The estimated Vickers hardness and volume per atom shown below were not measured but calculated, with PET-OMat-S in UPET 0.3.1, for 17 crystals of three elements. One column needs no calculation at all: the mean atomic mass comes straight from the formula of each crystal.

| crystal | mean atomic mass (u) | estimated Vickers hardness (GPa) | volume per atom (Å³) |
|---|---|---|---|
| SiGe5N8 (R-3m) | 36 | 26.84 | 9.91 |
| Ga6AsN5 (Cm) | 47 | 11.34 | 13.35 |
| B2SbP (P-4m2) | 44 | 15.21 | 14.80 |
| Ga2BP3 (I-4m2) | 41 | 9.60 | 17.48 |
| Al6AsP5 (Cm) | 33 | 6.91 | 21.29 |
| Si7Ge4Sn (Cm) | 50 | 7.47 | 22.59 |
| InB2Sb3 (Imm2) | 84 | 5.72 | 23.11 |
| Si4Ge5Sn (I-4m2) | 59 | 6.62 | 23.37 |
| AlGa2As3 (Pm) | 65 | 5.93 | 23.73 |
| Si2Ge7Sn (Imm2) | 68 | 6.24 | 24.25 |
| Si2Ge3Sn (Imm2) | 65 | 6.17 | 24.49 |
| Si4GeSn3 (P2) | 68 | 5.21 | 26.19 |
| AlIn2As3 (P3m1) | 80 | 4.37 | 27.50 |
| Al4Sb3As (R3m) | 69 | 4.48 | 28.51 |
| GaIn5As6 (Cm) | 91 | 4.03 | 28.63 |
| GaAlSb2 (Pmn2_1) | 85 | 4.23 | 30.14 |
| In4Sb3As (P-43m) | 112 | 2.81 | 34.75 |

If we sort the table by estimated Vickers hardness, SiGe5N8 comes out on top with 26.84 GPa, and In4Sb3As sits at the bottom with 2.81 GPa. The volume per atom and the estimated Vickers hardness generally move in opposite directions here: where the volume per atom is larger, the estimated Vickers hardness is usually lower. The comparison of Si2Ge7Sn with InB2Sb3 goes against the trend. Although Si2Ge7Sn has the larger volume per atom of the two, 24.25 Å³ rather than 23.11 Å³, its estimated Vickers hardness is higher: 6.24 GPa against 5.72 GPa.